### A comparison of Drude plasma energy and lattice parameter b across crystals of space group Cmmm that contain indium

The Drude plasma energy and lattice parameter b of 6 crystals of space group Cmmm that contain indium are given in the table below. None of these values is measured: each was calculated with PBEsol in the unnamed plane-wave code.

| crystal | Drude plasma energy (eV) | b (Å) |
|---|---|---|
| V5In | 3.331 | 12.4084 |
| In3CoNi2 | 4.466 | 9.1705 |
| In3Ni2Au | 5.135 | 9.0056 |
| In3Ni2Ag | 5.447 | 9.0477 |
| In3Ni2Cu | 5.504 | 8.8760 |
| MgIn2 | 9.580 | 8.9949 |

- MgIn2 comes out with the highest Drude plasma energy in the table, 9.580 eV, whilst V5In has the lowest Drude plasma energy, 3.331 eV.
- The data suggest that the lattice parameter b tends to decrease as the Drude plasma energy increases, even if not every crystal follows this.
- In3Ni2Ag goes against this. Its Drude plasma energy is higher than that of In3Ni2Au (5.447 eV against 5.135 eV), yet its lattice parameter b is larger (9.0477 Å against 9.0056 Å).
- In the series In3Ni2Cu 5.504 eV, In3Ni2Ag 5.447 eV, In3Ni2Au 5.135 eV, only one element changes, moving down its group, and the Drude plasma energy falls at each step.